### Electronic permittivity, formation energy and static permittivity of crystals that contain scandium

I calculated the electronic permittivity, formation energy and static permittivity of 7 crystals that contain scandium with PBEsol, using VASP, and collected the results in the following table. The mean atomic mass followed from the formula and was therefore not one of the calculated results.

| crystal | structure | electronic relative permittivity | formation energy (eV/atom) | static relative permittivity | mean atomic mass (u) |
|---|---|---|---|---|---|
| ScBSe3 | R-3c | 9.584 | −0.7615 | 18.9 | 58.54 |
| ScAlN2 | Pmn2_1 | 6.306 | −1.6134 | 17.0 | 24.99 |
| ScIn3O6 | Cm | 4.810 | −2.0805 | 18.2 | 48.54 |
| ScCl3 | P6_3/m | 3.319 | −2.1122 | 6.4 | 37.83 |
| CuScO2 | P6_3/mmc | 6.048 | −2.4364 | 13.5 | 35.12 |
| Sc2GaInO6 | Cm | 4.604 | −2.6341 | 16.1 | 37.04 |
| Y2ScAlO6 | R-3 | 4.508 | −3.5076 | 25.5 | 34.57 |

ScBSe3 had the highest formation energy of all the crystals, −0.7615 eV/atom, whereas the formation energy of Y2ScAlO6 was the lowest, −3.5076 eV/atom. When the crystals were compared, those with a higher formation energy mostly also had a higher electronic permittivity.

The trend was broken by ScCl3 and Sc2GaInO6: although the formation energy of ScCl3 (−2.1122 eV/atom) was higher than that of Sc2GaInO6 (−2.6341 eV/atom), its electronic permittivity (3.319) was lower than that of Sc2GaInO6 (4.604). Averaged over the 4 crystals that contain oxygen, the formation energy was −2.6646 eV/atom. For the other crystals it was −1.4957 eV/atom.